Using VASP 6.6.1 at the PBEsol level, we have calculated the volume per atom, formation energy and density of 18 crystals of space group P6_3/m, and the table below sets them side by side. Unlike the other columns, the mean atomic mass is not calculated but simply read off from the formula.

```json
[
  {"crystal": "BaGaBO3F2", "mean atomic mass (u)": 37.98, "volume per atom (Å³)": 12.224, "formation energy (eV/atom)": -2.87, "density (g/cm³)": 5.16},
  {"crystal": "ScCl3", "mean atomic mass (u)": 37.83, "volume per atom (Å³)": 27.235, "formation energy (eV/atom)": -2.11, "density (g/cm³)": 2.31},
  {"crystal": "SiN2O7", "mean atomic mass (u)": 16.81, "volume per atom (Å³)": 9.731, "formation energy (eV/atom)": -0.44, "density (g/cm³)": 2.87},
  {"crystal": "LuCl3", "mean atomic mass (u)": 70.33, "volume per atom (Å³)": 23.705, "formation energy (eV/atom)": -2.23, "density (g/cm³)": 4.93},
  {"crystal": "Sr3AlN3", "mean atomic mass (u)": 47.41, "volume per atom (Å³)": 18.818, "formation energy (eV/atom)": -0.91, "density (g/cm³)": 4.18},
  {"crystal": "Sn3As4", "mean atomic mass (u)": 93.69, "volume per atom (Å³)": 31.646, "formation energy (eV/atom)": 0.18, "density (g/cm³)": 4.92},
  {"crystal": "BaGaBCl2O3", "mean atomic mass (u)": 42.09, "volume per atom (Å³)": 16.386, "formation energy (eV/atom)": -2.24, "density (g/cm³)": 4.27},
  {"crystal": "GdCl3", "mean atomic mass (u)": 65.90, "volume per atom (Å³)": 23.455, "formation energy (eV/atom)": -2.36, "density (g/cm³)": 4.67},
  {"crystal": "Nb3Te4", "mean atomic mass (u)": 112.73, "volume per atom (Å³)": 25.244, "formation energy (eV/atom)": -0.50, "density (g/cm³)": 7.42},
  {"crystal": "TlMo3Te3", "mean atomic mass (u)": 125.00, "volume per atom (Å³)": 25.054, "formation energy (eV/atom)": -0.27, "density (g/cm³)": 8.29},
  {"crystal": "InMo3Se3", "mean atomic mass (u)": 91.37, "volume per atom (Å³)": 21.297, "formation energy (eV/atom)": -0.44, "density (g/cm³)": 7.12},
  {"crystal": "Sn3N4", "mean atomic mass (u)": 58.88, "volume per atom (Å³)": 16.573, "formation energy (eV/atom)": 0.18, "density (g/cm³)": 5.90},
  {"crystal": "Mg3Si", "mean atomic mass (u)": 25.25, "volume per atom (Å³)": 20.030, "formation energy (eV/atom)": -0.01, "density (g/cm³)": 2.09},
  {"crystal": "BaGaBH2O3", "mean atomic mass (u)": 33.48, "volume per atom (Å³)": 11.887, "formation energy (eV/atom)": -1.78, "density (g/cm³)": 4.68},
  {"crystal": "Sn3P4", "mean atomic mass (u)": 68.58, "volume per atom (Å³)": 28.761, "formation energy (eV/atom)": 0.26, "density (g/cm³)": 3.96},
  {"crystal": "Ta3Te4", "mean atomic mass (u)": 150.46, "volume per atom (Å³)": 25.134, "formation energy (eV/atom)": -0.30, "density (g/cm³)": 9.94},
  {"crystal": "V3Te4", "mean atomic mass (u)": 94.75, "volume per atom (Å³)": 22.289, "formation energy (eV/atom)": -0.32, "density (g/cm³)": 7.06},
  {"crystal": "InH3O3", "mean atomic mass (u)": 23.69, "volume per atom (Å³)": 9.113, "formation energy (eV/atom)": -1.23, "density (g/cm³)": 4.32}
]
```

The volume per atom ranges from 9.113 Å³ for InH3O3 up to 31.646 Å³ for Sn3As4. On the whole, crystals with a higher mean atomic mass also tend to have a larger volume per atom, although the trend is not without exceptions.

InMo3Se3 is one case that doesn't fit. Its mean atomic mass of 91.37 u is higher than the 37.83 u of ScCl3. Its volume per atom of 21.297 Å³ is smaller than the 27.235 Å³ of ScCl3. If we separate out the 5 crystals that contain oxygen, their mean volume per atom comes to 11.868 Å³, compared with 23.788 Å³ for the others. Although the mean atomic mass of Sn3As4, 93.69 u, is close to that of V3Te4, 94.75 u, the volume per atom of the two is clearly different: 31.646 Å³ against 22.289 Å³.